Crystals that contain thallium, calculated minimum direct gaps

We ran AM05 calculations in VASP 6.6.1 for 6 crystals that contain thallium and report their minimum direct gaps in the following table. The geometries used here come from an earlier relaxation with r2SCAN. No calculation was needed for the mean atomic mass, which is given by the formula.

```json
[
  {"crystal": "InTlS2", "structure": "I4/mcm", "minimum direct gap (eV)": 0.8, "mean atomic mass (u)": 95.83},
  {"crystal": "TlAgTe", "structure": "Pnma", "minimum direct gap (eV)": 0.6, "mean atomic mass (u)": 146.62},
  {"crystal": "TlCu7O4", "structure": "C2/m", "minimum direct gap (eV)": 0.6, "mean atomic mass (u)": 59.43},
  {"crystal": "TlAgSe", "structure": "Pnma", "minimum direct gap (eV)": 0.6, "mean atomic mass (u)": 130.41},
  {"crystal": "TaTlS3", "structure": "Pnma", "minimum direct gap (eV)": 0.5, "mean atomic mass (u)": 96.30},
  {"crystal": "TlAgS", "structure": "Pnma", "minimum direct gap (eV)": 0.4, "mean atomic mass (u)": 114.77}
]
```

Of all entries, InTlS2 has the largest minimum direct gap (0.8 eV), while TlAgS has the smallest (0.4 eV). For these crystals, knowing the mean atomic mass tells you little about the minimum direct gap. The mean atomic mass barely separates InTlS2 and TaTlS3, at 95.83 u and 96.30 u. The minimum direct gap does: 0.8 eV against 0.5 eV.